The table lists 11 crystals that contain oxygen with their band gap and mean nearest-neighbour distance, calculated with PBE in GPAW 26.7.0.

```
crystal    structure  band gap (eV)  mean nearest-neighbour distance (Å)
Ba2ScNbO6      Fm-3m          2.704                                2.207
MnGeO3           R3c          0.000                                1.946
LaVO4       I4_1/amd          2.994                                1.855
ScNbPb2O6       Amm2          2.875                                2.035
CoH2SeO5        C2/c          0.523                                1.496
VCrO4        P-42_1m          0.000                                1.889
NaAuO         P4/mmm          0.000                                2.188
La2TiFeO6      Fm-3m          0.000                                2.123
CuO        rock salt          0.000                                2.128
NbBiO4          Pnna          3.041                                1.949
Na2CdSnO4      P-6m2          0.342                                2.127
```

No tendency linking the band gap to the mean nearest-neighbour distance can be made out from these values.